## Table of density and Poisson's ratio for crystals that contain gallium

The following 18 crystals that contain gallium were calculated with PET-OMAD-S in UPET 0.3.1, and the table gives their density and Poisson's ratio.

| crystal | structure | density (g/cm³) | Poisson's ratio |
|---|---|---|---|
| Sc3GaC | Pm-3m | 4.132 | 0.1767 |
| Ga7BP8 | Pm | 4.123 | 0.2461 |
| Al2Ga5As4P3 | R3m | 4.360 | 0.2642 |
| Al4GaSb4As | Cm | 4.430 | 0.2644 |
| AlGa3P4 | R3m | 3.700 | 0.2652 |
| GaAlSb2 | P3m1 | 4.900 | 0.2707 |
| YSc3GaInN6 | Cm | 5.821 | 0.2717 |
| AlGa2In3Sb6 | C2 | 5.439 | 0.2751 |
| AlGa2In2Sb5 | C222 | 5.385 | 0.2762 |
| Al3Ga3InN7 | Cm | 5.186 | 0.2773 |
| Al2Ga4PN5 | P3m1 | 4.908 | 0.2809 |
| GaCu2BS4 | I-4 | 4.375 | 0.3007 |
| GaInN2 | P3m1 | 6.569 | 0.3051 |
| GaCdSbSe | R3m | 5.613 | 0.3115 |
| GaIn3N4 | P-43m | 6.776 | 0.3130 |
| Y2Al2GaN5 | R3m | 4.573 | 0.3533 |
| GaAlSb2 | R-3m | 6.098 | 0.3570 |
| Zn3GaN4 | P-43m | 5.796 | 0.3828 |

The highest density in the table belongs to GaIn3N4 (6.776 g/cm³), the lowest to AlGa3P4 (3.700 g/cm³). Crystals with a higher Poisson's ratio tend to have a higher density as well, though not in every case.

Y2Al2GaN5 and YSc3GaInN6 do not follow this tendency. Y2Al2GaN5 has the higher Poisson's ratio (0.3533 against 0.2717), but its density (4.573 g/cm³) is lower than that of YSc3GaInN6 (5.821 g/cm³). GaCu2BS4 and GaInN2 have nearly the same Poisson's ratio (0.3007 and 0.3051) but clearly different densities (4.375 g/cm³ and 6.569 g/cm³).